## Crystals that contain copper: computed density and mean nearest-neighbour distance

The table below covers 13 crystals that contain copper. Its columns give the density and mean nearest-neighbour distance. None of these values was measured. They come from rSCAN calculations in VASP 6.6.1. The column for mean atomic mass needs no calculation. The formula gives it directly.

```
crystal,mean atomic mass (u),density (g/cm³),mean nearest-neighbour distance (Å)
Al5Ni2Cu (Pm),39,4.97,2.47
Al5Co2Cu (Pm),40,5.09,2.45
Al2NiCu (Heusler),44,5.99,2.51
Rb2InCuF6 (Fm-3m),46,4.90,2.29
Ba2ScCu3O7 (Pmmm),48,6.24,2.05
MgScCu2 (Heusler),49,5.11,2.75
Al5CuRh2 (Pm),51,6.00,2.55
AlCu3 (P4/mmm),54,7.46,2.56
Al5CuPt2 (Pm),74,8.33,2.54
Cu3Ag (Cmmm),75,9.52,2.63
Cu3Sn (Pmmn),77,9.15,2.61
CoCuSnBi (P3m1),113,10.00,2.57
CuAu3Sn4 (P-3m1),141,10.76,2.73
```

The highest density belongs to CuAu3Sn4 (10.76 g/cm³). The lowest density belongs to Rb2InCuF6 (4.90 g/cm³). Compare the density with the mean atomic mass. On the whole, a higher density comes with a higher mean atomic mass. Take Al5Co2Cu and Rb2InCuF6. The density of Al5Co2Cu is higher, 5.09 g/cm³ against 4.90 g/cm³. But its mean atomic mass is lower, 40 u against 46 u. The crystal Rb2InCuF6 has heavier atoms than Al5Co2Cu, yet a lower density. The reason is space. Each atom in Rb2InCuF6 has a volume of 15.7 Å³, while in Al5Co2Cu it is 12.9 Å³. The 3 crystals that contain tin have a mean density of 9.97 g/cm³. For the others the mean is 6.36 g/cm³.